### Data on crystals with the rock-salt structure: lattice parameter a and density of states at the Fermi level

Listed here are 9 crystals with the rock-salt structure with their lattice parameter a and density of states at the Fermi level, all calculated with optB86b-vdW using VASP.

\begin{tabular}{lrr}
\hline
crystal & a (Å) & DOS at the Fermi level (states/eV per atom) \\
\hline
ZrC & 4.6958 & 0.152 \\
ZrN & 4.5781 & 0.336 \\
HfN & 4.5162 & 0.309 \\
NbC & 4.4719 & 0.373 \\
TaC & 4.4668 & 0.322 \\
TiC & 4.3190 & 0.153 \\
TiN & 4.2324 & 0.423 \\
VC & 4.1422 & 0.568 \\
CrN & 4.1131 & 1.596 \\
\hline
\end{tabular}

The largest lattice parameter a in the table belongs to ZrC, at 4.6958 Å, and the smallest to CrN, at 4.1131 Å. On the whole, a higher density of states at the Fermi level goes with a smaller lattice parameter a.

The tendency does not hold for ZrN and TiC. Here the crystal with the higher density of states at the Fermi level, ZrN (0.336 states/eV per atom against 0.153 states/eV per atom), has the larger lattice parameter a (4.5781 Å against 4.3190 Å). In the series TiN 4.2324 Å, ZrN 4.5781 Å, HfN 4.5162 Å, the lattice parameter a does not change in one direction down the group.